For 11 point defects in crystals that contain germanium, the following table gives the maximum shift of a host atom and maximum gap near the Fermi level as calculated with PBE in Quantum ESPRESSO.

| crystal | crystal structure | defect | max. shift of a host atom (Å) | max. gap near the Fermi level (eV) |
|---|---|---|---|---|
| SiGe | zinc blende | Si vacancy, cell of 31 atoms | 0.12 | 0.200 |
| Si3Ge5 | P-43m | Si-on-Ge antisite (next to 4 Ge), cell of 32 atoms | 0.05 | 0.356 |
| GeSn3O8 | Immm | Sn vacancy (site 1 of 2), cell of 23 atoms | 0.41 | 0.420 |
| TiPtGe | half-Heusler | Ti vacancy, cell of 23 atoms | 0.04 | 0.486 |
| Ge3N4 | I-43d | Ge interstitial, cell of 29 atoms | 1.10 | 0.809 |
| Si3Ge3N8 | Pm | Si vacancy (site 1 of 3), cell of 27 atoms | 0.87 | 2.087 |
| Ga4GeO8 | C2/m | O vacancy (next to 1 Ga and 2 Ge), cell of 25 atoms | 0.37 | 2.357 |
| SiGeO4 | Cmmm | O vacancy (next to 1 Ge and 2 Si), +1.6% biaxial strain in the (001) plane, cell of 23 atoms | 0.74 | 2.937 |
| La2MgGeO6 | Pmm2 | O vacancy (site 1 of 5), cell of 29 atoms | 0.69 | 2.983 |
| Mg2TiGeO6 | R3 | Mg-on-Ti antisite, cell of 40 atoms | 0.12 | 3.226 |
| Si5GeN8 | Pm | Ge-on-Si antisite (site 5 of 5), cell of 28 atoms | 0.09 | 3.883 |

Knowing the maximum shift of a host atom of a crystal here tells you little about its maximum gap near the Fermi level. Looking down the maximum shift of a host atom column, the largest value belongs to the Ge interstitial in Ge3N4 (1.10 Å) and the smallest to the Ti vacancy in TiPtGe (0.04 Å). If we split the table, the 3 crystals that contain nitrogen come to a mean maximum shift of a host atom of 0.69 Å, against 0.32 Å for all others.